# Crystals of space group P4mm that contain nickel: Young's modulus and Poisson's ratio

Listed here are Young's modulus and Poisson's ratio for 12 crystals of space group P4mm that contain nickel. They were obtained from calculations with the unnamed code at the PBEsol level.

```
crystal,Young's modulus (GPa),Poisson's ratio
AlNiRuMo,284,0.29
Al3NiCuIr,235,0.28
NiCu2Ag,127,0.37
Al3NiAgIr,180,0.31
Ni2Pd2SiGe,184,0.34
TaAlNiCu,180,0.33
Ni2Pt2SiGe,167,0.37
Al3CoNiRh,245,0.28
Ni2Ir2SiGe,166,0.39
Al3NiIrRu,300,0.26
Ga2CoNi,155,0.36
TaAlCoNi,251,0.30
```

At the upper end of the Poisson's ratio range is Ni2Ir2SiGe with 0.39. At the lower end is Al3NiIrRu with 0.26. A higher Poisson's ratio mostly goes with a lower Young's modulus in this set. A counterexample is TaAlCoNi against Al3NiCuIr: its Poisson's ratio is higher (0.30 against 0.28), but its Young's modulus of 251 GPa is higher than the 235 GPa of Al3NiCuIr. Splitting the table by whether the crystals contain aluminium gives mean Poisson's ratios of 0.29 for those 7 crystals and 0.37 for the others.